Table of crystals that contain palladium: density and formation energy

Calculated density and formation energy are given for 10 crystals that contain palladium. The calculations were done with AM05 in SIESTA.

```
crystal,density (g/cm³),formation energy (eV/atom)
SrCaPd4P4 (Cmmm),6.693,-0.93
AlIn3Pd2 (Cmmm),7.846,-0.39
Ag2PdGeO4 (I-4m2),7.879,-0.48
Pd2Si (P-62m),9.617,-0.78
MgPd3 (Cu3Au type),9.621,-0.44
GaPd5P (P4/mmm),10.393,-0.60
PdPtSiGe (P2_1/m),10.794,-0.58
CuAg2AuPd2Sn2 (Pm),11.502,-0.19
InAuPd2 (P-3m1),12.989,-0.18
Ag2AuPd (P-6m2),13.226,-0.04
```

The formation energy ranges from -0.93 eV/atom for SrCaPd4P4 to -0.04 eV/atom for Ag2AuPd. Crystals with a higher formation energy mostly have a higher density as well. This is a tendency, not a strict rule. AlIn3Pd2 is an exception. Its formation energy is higher than that of GaPd5P (-0.39 eV/atom against -0.60 eV/atom). Yet its density, 7.846 g/cm³, is lower than that of GaPd5P, 10.393 g/cm³. The same kind of deviation is also seen when MgPd3 is compared with PdPtSiGe. A higher formation energy is computed for MgPd3 (-0.44 eV/atom against -0.58 eV/atom). Even so, a lower density is computed for MgPd3 (9.621 g/cm³) than for PdPtSiGe (10.794 g/cm³). A mean formation energy of -0.14 eV/atom is obtained for the 3 crystals that contain gold. The remaining crystals give -0.60 eV/atom.